Silicon vacancies compared by gap between filled and empty levels and maximum atomic spin moment

For 14 silicon vacancies, the gap between filled and empty levels and maximum atomic spin moment given here were computed with HSE06@PBE, using GPAW 26.7.0. The geometries are taken from an earlier relaxation carried out with PBE.

| crystal | crystal structure | defect | gap between filled and empty levels (eV) | max. spin moment of an atom (μB) |
|---|---|---|---|---|
| Ge2SiN4 | I-42d | Si vacancy, cell of 27 atoms | 1.33 | 0.26 |
| Si2GeN4 | Pm | Si vacancy (site 4 of 4), cell of 27 atoms | 1.32 | 0.17 |
| SiGeN2O | Cm | Si vacancy, cell of 29 atoms | 1.79 | 0.39 |
| SnSiO4 | C222_1 | Si vacancy, cell of 23 atoms | 2.90 | 0.64 |
| Si3GeO8 | C2 | Si vacancy (site 2 of 2), cell of 23 atoms | 2.08 | 0.58 |
| SiO2 | Ima2 | Si vacancy, cell of 35 atoms | 1.04 | 0.54 |
| In2Si2O7 | C2/m | Si vacancy, cell of 32 atoms | 1.98 | 0.62 |
| Lu2TaNbSi4O16 | P-4m2 | Si vacancy (site 1 of 3), cell of 23 atoms | 2.56 | 0.63 |
| Si3Ge3N8 | Pm | Si vacancy (site 2 of 3), cell of 41 atoms | 1.11 | 0.33 |
| SiGeO4 | C222_1 | Si vacancy, cell of 23 atoms | 2.42 | 0.59 |
| Si2N2O | Cmc2_1 | Si vacancy, cell of 29 atoms | 1.26 | 0.37 |
| Zn2SiO4 | I-42d | Si vacancy, cell of 27 atoms | 1.99 | 0.48 |
| Mg2SiGeN4 | Pc | Si vacancy, cell of 31 atoms | 1.72 | 0.27 |
| Al2SiO5 | P-1 | Si vacancy (site 2 of 2), cell of 31 atoms | 1.59 | 0.53 |

Of the crystals in the table, the Si vacancy in SnSiO4 has the largest maximum atomic spin moment, at 0.64 μB, and the Si vacancy in Si2GeN4 has the smallest, at 0.17 μB. On the whole, the maximum atomic spin moment follows the gap between filled and empty levels. Where the gap between filled and empty levels is larger, the maximum atomic spin moment is usually larger too. Compare the Si vacancy in Mg2SiGeN4 with the Si vacancy in SiO2. The former has the larger gap between filled and empty levels, 1.72 eV against 1.04 eV, but its maximum atomic spin moment is smaller, 0.27 μB against 0.54 μB. Separating out the 10 crystals that contain oxygen gives a mean maximum atomic spin moment of 0.54 μB for that group and 0.26 μB for the remainder.